A table of electron affinity and ionisation energy for films with (110) faces

This table gives calculated electron affinity and ionisation energy for 14 films with (110) faces. The calculations used r2SCAN+rVV10 and were run in the unnamed plane-wave code.

| crystal | crystal structure | film | electron affinity (eV) | ionisation energy (eV) |
|---|---|---|---|---|
| ScN(110) | zinc blende | 6.8 Å | 1.971 | 3.789 |
| ScInN2(110) | P4/mmm | 11.4 Å | 3.516 | 3.898 |
| HfNiGe(110) | half-Heusler | 12.3 Å | 4.088 | 4.232 |
| TiNiGe(110) | half-Heusler | 9.9 Å | 4.231 | 4.365 |
| PbTe(110) | rock salt | 13.5 Å | 3.887 | 4.912 |
| HgZnTe2(110) | I-42d | 11.1 Å | 3.911 | 5.240 |
| BeO(110) | P4_2/mnm | 11.4 Å | 3.087 | 5.245 |
| Ti3Pb2O8(110) | C2/m | 16.0 Å | 3.127 | 5.417 |
| AlWO4(110) | C2/m | 14.5 Å | 4.536 | 5.619 |
| TiO2(110) | I4_1/amd | 4.0 Å | 3.994 | 6.276 |
| Mn2As2O7(110) | C2/m | 5.2 Å | 4.293 | 6.338 |
| YTaO4(110) | C2/c | 4.7 Å | 1.544 | 6.495 |
| NiAsO4(110) | I4_1md | 13.2 Å | 7.392 | 7.478 |
| HfO2(110) | P4_2/mnm | 6.9 Å | 3.306 | 7.822 |

Sorting by electron affinity leaves the ionisation energy scattered without a visible pattern. The largest electron affinity belongs to NiAsO4(110) (7.392 eV), the smallest electron affinity to YTaO4(110) (1.544 eV).